**Results for crystals that contain silicon: minimum direct gap and minimum optical phonon frequency**

Calculations with PW91 in SIESTA 5.4.2 gave the minimum direct gap and minimum optical phonon frequency of 9 crystals that contain silicon. These values are collected in the table.

| crystal | minimum direct gap (eV) | min. optical phonon at Γ (cm⁻¹) |
|---|---|---|
| MgSiO3 (R-3) | 5.8 | 267.2 |
| SiC (wurtzite) | 3.9 | 262.7 |
| Mg2Si (antifluorite) | 1.9 | 250.5 |
| HfNiSi (half-Heusler) | 1.2 | 233.3 |
| SiO2 (rutile) | 4.8 | 192.3 |
| Si2SnC3 (P3m1) | 2.5 | 134.5 |
| Ti2Pt2SiGe (P-4m2) | 0.9 | 110.5 |
| Si2Ge (P-3m1) | 1.1 | 79.9 |
| Si2Ge (P3m1) | 1.0 | 72.5 |

The minimum direct gap tends to follow the minimum optical phonon frequency. It is mostly larger where the minimum optical phonon frequency is higher. Mg2Si is an exception. Its minimum optical phonon frequency is higher than that of SiO2, 250.5 cm⁻¹ against 192.3 cm⁻¹. Yet its minimum direct gap is smaller, 1.9 eV against 4.8 eV.